## Density, transverse speed of sound, elastic constant C11 and elastic constant C12 in a set of crystals of space group R3m

This table covers 14 crystals of space group R3m. For each crystal it gives the density, transverse speed of sound, elastic constant C11 and elastic constant C12. The values come from calculations with MACE-MPA-0, run in MACE.

```
crystal,density (g/cm³),transverse speed of sound (km/s),C11 (GPa),C12 (GPa)
TaNbSiC,9.14,2.397,278.98,139
TaNb2VC4,8.94,4.568,564.23,185
VWC2,9.14,1.852,226.80,163
NbGaC2,5.73,2.484,184.64,92
CdSnTeSe,6.40,1.493,62.08,32
Al7Sb3P4,3.33,3.058,119.00,50
RbLuAsI,5.55,1.083,46.77,21
Zn3CdO4,5.74,2.368,165.88,84
Co2Ni2IrSi10,5.75,3.044,251.76,139
Y2ScAlN4,5.13,4.524,332.96,131
VSi2B,4.12,3.056,182.84,117
CaZrPI,4.77,2.290,79.97,16
CuGeAsS,4.89,2.314,100.92,48
Cd4SnTeS4,5.94,1.860,80.99,48
```

- No crystal in the table has a transverse speed of sound above that of TaNb2VC4, which is 4.568 km/s. None has a transverse speed of sound below that of RbLuAsI, which is 1.083 km/s.
- The table shows a tendency. The elastic constant C11 mostly grows with the transverse speed of sound.
- Al7Sb3P4 and TaNbSiC form an exception. Al7Sb3P4 has the higher transverse speed of sound of the two, with 3.058 km/s against 2.397 km/s. Its elastic constant C11, however, is lower, with 119.00 GPa against 278.98 GPa.
- The 3 crystals that contain cadmium have a mean transverse speed of sound of 1.907 km/s. The remaining crystals have a mean of 2.788 km/s.

A calculated result does not prove that a crystal can be made. Some of these crystals exist only on paper.